The table contains 8 zinc-doped crystals that contain oxygen. For each crystal it shows the distance to the site's neighbours and change in volume per atom, calculated with SevenNet-0 in SevenNet.

| crystal | crystal structure | defect | mean distance to neighbours (Å) | change in volume (%) |
|---|---|---|---|---|
| Cu2O | P4_2/nnm | Zn-doped, −1.5% biaxial strain in the (001) plane, cell of 24 atoms | 1.865 | −1.31 |
| Li2PNO6 | R32 | Zn-doped, cell of 40 atoms | 2.155 | −0.73 |
| MgO | rock salt | Zn-doped, cell of 54 atoms | 2.158 | 0.23 |
| NbFeO4 | I-4m2 | Zn-doped, cell of 48 atoms | 2.129 | 0.32 |
| Al2NiO4 | spinel | Zn-doped, cell of 56 atoms | 2.105 | 0.91 |
| Al3GaO6 | R3 | Zn-doped, cell of 40 atoms | 2.094 | 1.93 |
| Li3AlGa2O6 | C2/m | Zn-doped, cell of 48 atoms | 2.156 | 1.98 |
| LiGaO2 | Pna2_1 | Zn-doped, cell of 32 atoms | 2.032 | 2.39 |

In this table, the distance to the site's neighbours and the change in volume per atom show no clear relation. Of all crystals in the table, Zn-doped MgO has the largest distance to the site's neighbours and Zn-doped Cu2O the smallest. The distance to the site's neighbours of Zn-doped Li2PNO6 is 2.155 Å and that of Zn-doped Li3AlGa2O6 is 2.156 Å, almost the same. Their changes in volume per atom, −0.73 % and 1.98 %, differ clearly.